For 9 crystals that contain oxygen I computed band gaps at the PBEsol level in FLEUR. The table gives the values. Before these calculations, I had relaxed the crystal structures with r2SCAN. Unlike the other values, the mean atomic mass follows from the formula alone.

```
crystal            band gap (eV)  mean atomic mass (u)
BeO (rock salt)             8.24                 12.51
ZrTiGe2O8 (Immm)            1.38                 34.36
TiSnO4 (I4_1md)             1.67                 38.43
La2YAl3O9 (P-3m1)           3.17                 39.44
ZrO2 (P4_2/mnm)             3.54                 41.07
Sc2AsO (R-3m)               0.00                 45.21
Hf2TiO6 (Immm)              1.62                 55.65
Na2HgO2 (I4/mmm)            1.72                 55.71
BaO (NiAs type)             2.44                 76.66
```

Comparing the mean atomic mass with the band gap, I find no consistent pattern. Of all the crystals, BeO has the largest band gap, at 8.24 eV, and Sc2AsO has the smallest, at 0.00 eV.